For each of 11 crystals of two elements the table gives formation energy, minimum optical phonon frequency and maximum zone-centre phonon frequency without LO shift from AM05 calculations run in SIESTA 5.4.2.

```json
[
  {"crystal": "TaN", "structure": "WC type", "formation energy (eV/atom)": -1.47, "min. optical phonon at Γ (cm⁻¹)": 535, "max. phonon at Γ, no LO shift (cm⁻¹)": 552.1},
  {"crystal": "TiSi", "structure": "Cmmm", "formation energy (eV/atom)": -0.66, "min. optical phonon at Γ (cm⁻¹)": 159, "max. phonon at Γ, no LO shift (cm⁻¹)": 374.1},
  {"crystal": "CuO", "structure": "P4_2/mmc", "formation energy (eV/atom)": -0.55, "min. optical phonon at Γ (cm⁻¹)": 165, "max. phonon at Γ, no LO shift (cm⁻¹)": 547.8},
  {"crystal": "BaPb3", "structure": "Cu3Au type", "formation energy (eV/atom)": -0.44, "min. optical phonon at Γ (cm⁻¹)": -33, "max. phonon at Γ, no LO shift (cm⁻¹)": 114.0},
  {"crystal": "LaAg5", "structure": "P6/mmm", "formation energy (eV/atom)": -0.15, "min. optical phonon at Γ (cm⁻¹)": 21, "max. phonon at Γ, no LO shift (cm⁻¹)": 219.2},
  {"crystal": "LiAg7", "structure": "Fm-3m", "formation energy (eV/atom)": -0.06, "min. optical phonon at Γ (cm⁻¹)": 59, "max. phonon at Γ, no LO shift (cm⁻¹)": 301.9},
  {"crystal": "CaLi2", "structure": "I4/mmm", "formation energy (eV/atom)": 0.00, "min. optical phonon at Γ (cm⁻¹)": 184, "max. phonon at Γ, no LO shift (cm⁻¹)": 307.0},
  {"crystal": "In2Ag", "structure": "antifluorite", "formation energy (eV/atom)": 0.01, "min. optical phonon at Γ (cm⁻¹)": 112, "max. phonon at Γ, no LO shift (cm⁻¹)": 137.8},
  {"crystal": "ZnGa4", "structure": "P4/nbm", "formation energy (eV/atom)": 0.02, "min. optical phonon at Γ (cm⁻¹)": 40, "max. phonon at Γ, no LO shift (cm⁻¹)": 212.5},
  {"crystal": "SiC", "structure": "R-3m", "formation energy (eV/atom)": 0.08, "min. optical phonon at Γ (cm⁻¹)": 193, "max. phonon at Γ, no LO shift (cm⁻¹)": 939.7},
  {"crystal": "V2Ni", "structure": "antifluorite", "formation energy (eV/atom)": 0.56, "min. optical phonon at Γ (cm⁻¹)": 221, "max. phonon at Γ, no LO shift (cm⁻¹)": 229.3}
]
```

The table shows no clear relation between formation energy and maximum zone-centre phonon frequency without LO shift. Of all entries, V2Ni reaches the highest formation energy, 0.56 eV/atom, while TaN has the lowest formation energy, -1.47 eV/atom.

Where a frequency in the table is negative, it is imaginary, and the structure is not stable in this arrangement.